### Crystals that contain indium: density of states near the Fermi level and mean nearest-neighbour distance

This screening covers 10 crystals that contain indium. For each crystal, the density of states near the Fermi level and mean nearest-neighbour distance were computed at the LAK level using VASP.

```
crystal               DOS within 0.2 eV of the Fermi level (states/eV per atom)  mean nearest-neighbour distance (Å)
InPd (CsCl type)                                                           0.33                                 2.90
In2Ir (P4/mmm)                                                             0.26                                 2.84
In2Pt (antifluorite)                                                       0.38                                 2.82
InAuSb2 (P3m1)                                                             0.62                                 2.78
InNiAu2Sn (P3m1)                                                           0.41                                 2.75
LiZr2InNi (Cmmm)                                                           0.72                                 2.69
Sc3InB (Pm-3m)                                                             0.86                                 2.56
InBSb2 (R3m)                                                               0.13                                 2.48
In2O (Pn-3m)                                                               0.42                                 2.21
In2CdGeO6 (P-6m2)                                                          0.07                                 2.00
```

The density of states near the Fermi level of Sc3InB is the highest in this set, at 0.86 states/eV per atom. At the other end, In2CdGeO6 has a density of states near the Fermi level of 0.07 states/eV per atom. The data give no sign of a systematic connection between density of states near the Fermi level and mean nearest-neighbour distance.